### Crystals of space group P6_3/mmc that contain nitrogen: volume per atom, lattice parameter c and formation energy from calculations

Let's start with the table. It holds the volume per atom, lattice parameter c and formation energy of 9 crystals of space group P6_3/mmc that contain nitrogen, all computed with HSE06 in the unnamed code.

```json
[
  {"crystal": "V2AlN", "volume per atom (Å³)": 11.275, "c (Å)": 13.00, "formation energy (eV/atom)": -0.8565},
  {"crystal": "Mg3N2", "volume per atom (Å³)": 12.464, "c (Å)": 12.07, "formation energy (eV/atom)": -0.7141},
  {"crystal": "MgWN2", "volume per atom (Å³)": 9.584, "c (Å)": 10.54, "formation energy (eV/atom)": -0.9517},
  {"crystal": "ZnWN2", "volume per atom (Å³)": 9.761, "c (Å)": 10.76, "formation energy (eV/atom)": -0.3147},
  {"crystal": "Nb2AlN", "volume per atom (Å³)": 13.740, "c (Å)": 14.33, "formation energy (eV/atom)": -0.8244},
  {"crystal": "LuTaN2", "volume per atom (Å³)": 11.525, "c (Å)": 10.87, "formation energy (eV/atom)": -1.6117},
  {"crystal": "MgCN2", "volume per atom (Å³)": 10.905, "c (Å)": 9.40, "formation energy (eV/atom)": -0.6416},
  {"crystal": "Ti2AlN", "volume per atom (Å³)": 12.900, "c (Å)": 13.57, "formation energy (eV/atom)": -1.2720},
  {"crystal": "ScTaN2", "volume per atom (Å³)": 10.623, "c (Å)": 10.55, "formation energy (eV/atom)": -1.8055}
]
```

Roughly speaking, the crystals that have the larger lattice parameter c are also the ones with the larger volume per atom, though there are exceptions. ZnWN2 and MgCN2 go against the trend. ZnWN2 has the larger lattice parameter c of the two (10.76 Å versus 9.40 Å), but its volume per atom of 9.761 Å³ is smaller than the 10.905 Å³ we get for MgCN2. The lattice parameter c spans from 9.40 Å for MgCN2 up to 14.33 Å for Nb2AlN.